**Computed defect formation energy, outward shift of the neighbours, maximum shift of a host atom and gap between filled and empty levels of point defects in crystals that contain tungsten**

Below are defect formation energy, outward shift of the neighbours, maximum shift of a host atom and gap between filled and empty levels of 19 point defects in crystals that contain tungsten, calculated with rev-vdW-DF2 using VASP 6.6.1.

```
crystal,crystal structure,defect,defect formation energy (eV),mean outward shift of neighbours (Å),max. shift of a host atom (Å),gap between filled and empty levels (eV)
W2TeS3,P3m1,"W-on-Te antisite, cell of 24 atoms",4.179,-0.10,0.14,0.000
W2Mo2TeSe7,Pm,"Mo vacancy (next to 5 Se and 1 Te), cell of 23 atoms",4.801,-0.07,0.34,0.000
WMoTe3Se,P3m1,"Se-on-Mo antisite, cell of 24 atoms",4.004,0.17,0.24,0.000
W2TeSe3,P3m1,"W-on-Se antisite (site 3 of 3), cell of 24 atoms",5.329,-0.17,0.17,0.000
W2Mo2SeS7,P3m1,"W vacancy (next to 3 S and 3 Se), cell of 35 atoms",5.097,-0.03,0.14,0.000
WMoTe2S2,P3m1,"Te vacancy (next to 3 Mo), cell of 23 atoms",2.200,-0.05,0.07,0.000
W2Se3S,P-3m1,"W-on-Se antisite (site 1 of 3), cell of 36 atoms",5.783,-0.10,0.10,0.000
WMoTeS3,P3m1,"Mo-on-Te antisite, cell of 24 atoms",3.358,-0.08,0.10,0.000
WMoTeSe3,P3m1,"Se vacancy (site 5 of 6), cell of 35 atoms",3.336,-0.07,0.08,0.042
W2Te2SeS,P3m1,"S vacancy, cell of 23 atoms",4.041,-0.03,0.04,0.083
WMo3Te8,Imm2,"Te vacancy (site 1 of 4), cell of 23 atoms",2.897,-0.08,0.10,0.160
WMoTe2Se2,P3m1,"Se vacancy (next to 3 W), cell of 23 atoms",3.387,-0.11,0.14,0.394
W2Mo2Te5S3,Pm,"Te-on-S antisite (site 2 of 3), cell of 24 atoms",1.185,0.07,0.07,0.420
WSeS,Pm,"Se vacancy (site 4 of 4), cell of 23 atoms",2.712,-0.07,0.10,0.553
W2TeSe2S,P3m1,"Te-on-Se antisite (site 1 of 2), cell of 24 atoms",0.830,0.04,0.05,0.645
WTeSe,P-6m2,"Te-on-Se antisite, −0.5% biaxial strain in the (0001) plane, cell of 24 atoms",0.721,0.05,0.05,0.737
WMo3Se8,P-6m2,"Se vacancy (site 1 of 4), cell of 35 atoms",3.057,-0.09,0.09,0.747
WMo3SeS7,Cm,"Se-on-S antisite (site 7 of 7), cell of 24 atoms",0.601,0.02,0.03,0.818
WMoSe2S2,P-6m2,"Se-on-S antisite, cell of 24 atoms",0.581,0.03,0.03,0.854
```

Close in defect formation energy, at 3.358 eV and 3.387 eV, the crystals the Mo-on-Te antisite in WMoTeS3 and the Se vacancy in WMoTe2Se2 are far apart in gap between filled and empty levels, at 0.000 eV and 0.394 eV. On the whole, gap between filled and empty levels runs against defect formation energy: where the defect formation energy is higher, the gap between filled and empty levels tends to be smaller. The Se vacancy in WMoTe2Se2 and the Te vacancy in WMoTe2S2 go against this: the Se vacancy in WMoTe2Se2 has the higher defect formation energy of the two (3.387 eV against 2.200 eV), yet its gap between filled and empty levels is larger, 0.394 eV against 0.000 eV.

The defects are neutral, and their energies are for atoms exchanged with the pure elements.